Calculated minimum optical phonon frequency, maximum zone-centre phonon frequency without LO shift and mean nearest-neighbour distance for crystals of space group R3m

For 16 crystals of space group R3m, the minimum optical phonon frequency, maximum zone-centre phonon frequency without LO shift and mean nearest-neighbour distance were computed at the r2SCAN level in the unnamed code and are listed here.

| crystal | min. optical phonon at Γ (cm⁻¹) | max. phonon at Γ, no LO shift (cm⁻¹) | mean nearest-neighbour distance (Å) |
|---|---|---|---|
| Hg5TeSeS3 | 14 | 268.6 | 2.61 |
| Mg2BeCd2Te5 | 22 | 464.6 | 2.70 |
| Cd5Se2S3 | 25 | 290.8 | 2.57 |
| InBSbAs | 26 | 699.1 | 2.29 |
| Mg5Te2S3 | 30 | 396.3 | 2.52 |
| HgSnCO | 33 | 599.7 | 2.09 |
| Zn5Te2Se2S | 33 | 313.9 | 2.46 |
| ScAgS2 | 38 | 367.1 | 2.51 |
| InAlSb2 | 43 | 310.1 | 2.71 |
| K4CdAsP | 44 | 335.1 | 2.95 |
| Ga8As4P3N | 65 | 432.6 | 2.27 |
| Al3GaInN5 | 75 | 852.0 | 1.92 |
| ZnSnN2 | 95 | 642.4 | 2.04 |
| YSc2AlN4 | 122 | 687.6 | 2.23 |
| MgGeN2 | 162 | 841.2 | 1.87 |
| KNbO3 | 186 | 592.0 | 2.06 |

Crystals with a higher maximum zone-centre phonon frequency without LO shift mostly had a smaller mean nearest-neighbour distance, though not in every case. Mg2BeCd2Te5 and Zn5Te2Se2S went against the tendency. The maximum zone-centre phonon frequency without LO shift was higher for Mg2BeCd2Te5 (464.6 cm⁻¹) than for Zn5Te2Se2S (313.9 cm⁻¹), while the mean nearest-neighbour distance of Mg2BeCd2Te5 (2.70 Å) was larger than that of Zn5Te2Se2S (2.46 Å). The largest mean nearest-neighbour distance in the table was found for K4CdAsP, at 2.95 Å. The smallest mean nearest-neighbour distance was that of MgGeN2, at 1.87 Å.